# Crystals with the Heusler structure that contain germanium: maximum atomic spin moment, lattice parameter a, formation energy and Fermi velocity

The maximum atomic spin moment, lattice parameter a, formation energy and Fermi velocity given here for 10 crystals with the Heusler structure that contain germanium were calculated, with PBEsol as the method and VASP 6.6.1 as the code.

```
crystal  max. spin moment of an atom (μB)  a (Å)  formation energy (eV/atom)  mean Fermi velocity (×10⁵ m/s)
MnPd2Ge                               3.8   6.12                       −0.31                           5.613
InCo2Ge                               0.7   5.97                        0.04                           4.474
MnNi2Ge                               3.3   5.72                       −0.24                           3.997
TaRuGe2                               0.5   6.22                        0.00                           2.790
FeCo2Ge                               2.8   5.65                       −0.19                           2.548
Co2NiGe                               0.9   5.59                       −0.15                           2.230
CrCo2Ge                               2.1   5.66                       −0.14                           1.916
TbZn2Ge                               5.6   6.62                       −0.22                           1.717
Co2ReGe                               1.0   5.80                        0.23                           1.486
Eu2AuGe                               6.5   7.29                       −0.75                           0.797
```

As a rule, the maximum atomic spin moment tends to be smaller where the formation energy is higher. Against the tendency, the maximum atomic spin moment of Co2ReGe is larger than that of TaRuGe2 (1.0 μB against 0.5 μB), even though Co2ReGe has the higher formation energy (0.23 eV/atom against 0.00 eV/atom). For the 5 entries that contain cobalt, the maximum atomic spin moment averages 1.5 μB. The remaining entries average 3.9 μB. Eu2AuGe has the largest maximum atomic spin moment in the table, 6.5 μB, and TaRuGe2 the smallest, 0.5 μB.